## Crystals of two elements, calculated volume per atom and density

Given below: volume per atom and density of 13 crystals of two elements. All values were calculated with revPBE+D4, using GPAW 26.7.0.

```
crystal,structure,volume per atom (Å³),density (g/cm³)
ReB2,P6_3/mmc,8.92,12.9
MgB2,P6/mmm,9.23,2.8
TiC,rock salt,9.94,5.0
GaN,wurtzite,11.67,6.0
ZrN,rock salt,11.74,7.4
ScF3,ReO3 type,16.54,2.6
PtS2,CdI2 type,16.55,8.7
PtSe2,CdI2 type,19.38,10.1
TiSe2,CdI2 type,20.64,5.5
TaSe2,CdI2 type,21.08,8.9
ZrSe2,CdI2 type,24.48,5.6
CdSe,wurtzite,28.40,5.6
YSb,rock salt,28.80,6.1
```

YSb has the largest volume per atom in the table, 28.80 Å³, and ReB2 the smallest, 8.92 Å³. In this table, volume per atom and density show no clear relation. The density follows from two quantities: the mean atomic mass in u and the volume per atom in Å³. Their ratio, times 1.6605, is the density in g/cm³. ScF3 and PtS2: volume per atom 16.54 Å³ and 16.55 Å³, density 2.6 g/cm³ and 8.7 g/cm³. Almost equal in the one, clearly apart in the other. Mean volume per atom: 22.80 Å³ for the 5 crystals that contain selenium, 14.17 Å³ for the rest.